### The density and volume per atom of crystals that contain strontium

Below are 9 crystals that contain strontium with their density and volume per atom, each calculated with PBEsol using VASP.

| crystal | structure | density (g/cm³) | volume per atom (Å³) |
|---|---|---|---|
| SrTl3 | Cu3Au type | 10.07 | 28.9 |
| SrHfO3 | cubic perovskite | 7.60 | 13.7 |
| Sr2PbSe3 | P-4m2 | 6.06 | 28.3 |
| SrGe2Se3 | P6/mmm | 5.19 | 25.0 |
| SrTiO3 | cubic perovskite | 5.16 | 11.8 |
| SrO | P2_1/m | 4.31 | 20.0 |
| SrB6 | Pm-3m | 3.48 | 10.4 |
| RbSr3 | Fm-3m | 2.49 | 58.0 |
| SrCa | R-3m | 2.29 | 46.3 |

Knowing the density of a crystal here tells you little about its volume per atom. Density is the mean atomic mass divided by the volume per atom. With the mass in u and the volume in Å³, multiplying by 1.6605 gives g/cm³.